**Table of volume per atom and density for crystals of space group I4/mmm**

Consider 12 crystals of space group I4/mmm. For each of them, volume per atom and density were calculated with AM05, using VASP, and the results are collected in the table.

```
crystal,volume per atom (Å³),density (g/cm³)
TaW6,15.710,19.4
Ta2PtRu,15.579,17.5
NiAuSn,16.893,12.3
AgRu3,13.940,12.2
Pb3Te2S,31.207,8.1
YPd2B2C,12.356,7.5
SrNi2Ge2,17.334,6.7
HfAl3,16.733,6.4
Sn3Te2S,28.846,6.2
CaNi2Si2,14.872,4.8
CsO2,23.459,3.9
TiAl3,15.547,3.4
```

Reading down the column, Pb3Te2S has the largest volume per atom, 31.207 Å³, and YPd2B2C the smallest, 12.356 Å³. Within this table, volume per atom and density show no clear relation. Recall that the density equals the mean atomic mass over the volume per atom. If the mass is in u and the volume in Å³, a factor of 1.6605 converts the result to g/cm³. For Ta2PtRu the volume per atom is 15.579 Å³, for TiAl3 it is 15.547 Å³, nearly equal. Their density, however, is 17.5 g/cm³ and 3.4 g/cm³ respectively.